Listed below are the density of states near the Fermi level and net spin moment per atom of 10 crystals of space group C2/m. The numbers come from calculations with PBEsol as the method and SIESTA as the code.

```
crystal      DOS within 0.2 eV of the Fermi level (states/eV per atom)  net moment per atom (μB)
Fe2Co3                                                            0.96                      1.95
Co5Ru                                                             1.51                      1.27
Fe2CoNi3Pd2                                                       0.74                      1.26
Co3Pt2                                                            0.97                      1.20
ZrMnAu                                                            0.79                      0.97
CoNi3                                                             1.20                      0.90
CoCu                                                              0.83                      0.77
FeRuBi2O6                                                         0.62                      0.46
Ta2Nb2CrN5                                                        0.41                      0.27
LaCoP3                                                            0.65                      0.12
```

No crystal here exceeds Co5Ru in density of states near the Fermi level, which reaches 1.51 states/eV per atom, and none falls below Ta2Nb2CrN5, which comes to 0.41 states/eV per atom. In most pairs of crystals, the one with the larger net spin moment per atom also has the higher density of states near the Fermi level. The net spin moment per atom of Fe2CoNi3Pd2 is larger than that of CoNi3, 1.26 μB compared with 0.90 μB, and still its density of states near the Fermi level is lower: 0.74 states/eV per atom for Fe2CoNi3Pd2, 1.20 states/eV per atom for CoNi3. The 7 crystals that contain cobalt have a mean density of states near the Fermi level of 0.98 states/eV per atom, the others one of 0.61 states/eV per atom.